**Crystals that contain silicon: band gap and effective hole mass**

The following band gap and effective hole mass values were obtained from VASP calculations with PW91. The set comprised 11 crystals that contain silicon. The crystal structures had been relaxed with PBEsol beforehand. The mean atomic mass was not a result of the calculations. It followed from the chemical formula.

```
crystal             band gap (eV)  hole mass (mₑ)  mean atomic mass (u)
Si9GePb2C12 (P3m1)           1.85           0.663                 36.83
ZrSiO4 (P2_1)                2.46           1.742                 30.55
MgZnSi2O6 (R3)               4.67           2.234                 24.18
Mg4Si3GeSe12 (R3)            0.31           0.558                 60.09
Si3GeC2 (C222_1)             0.33           0.381                 30.15
ZrSi3Ge2N8 (Pm)              2.50           1.319                 30.91
SiSnPb2O6 (R-3)              1.50           0.725                 65.72
Zn4SiS6 (Cc)                 1.71           0.659                 43.81
Si9Ge2PbC12 (P3m1)           1.65           0.849                 31.22
Ti2Pt2SiGe (R3m)             0.89           0.710                 97.77
Si3Ge7 (Imm2)                0.47           0.108                 59.27
```

As a rule, where the effective hole mass was larger, the band gap was larger too. The trend did not hold for Mg4Si3GeSe12 compared with Si3Ge7. Although Mg4Si3GeSe12 had the larger effective hole mass (0.558 mₑ versus 0.108 mₑ), its band gap (0.31 eV) was smaller than that of Si3Ge7 (0.47 eV). Comparing SiSnPb2O6 with Si9GePb2C12 gave one more exception. For SiSnPb2O6, the effective hole mass was larger (0.725 mₑ as opposed to 0.663 mₑ), whereas the band gap was smaller (1.50 eV as opposed to 1.85 eV). The 3 crystals that contain oxygen had a mean effective hole mass of 1.567 mₑ, the others one of 0.656 mₑ.

These calculations did not establish whether every crystal listed could be made. Some of them existed only on paper.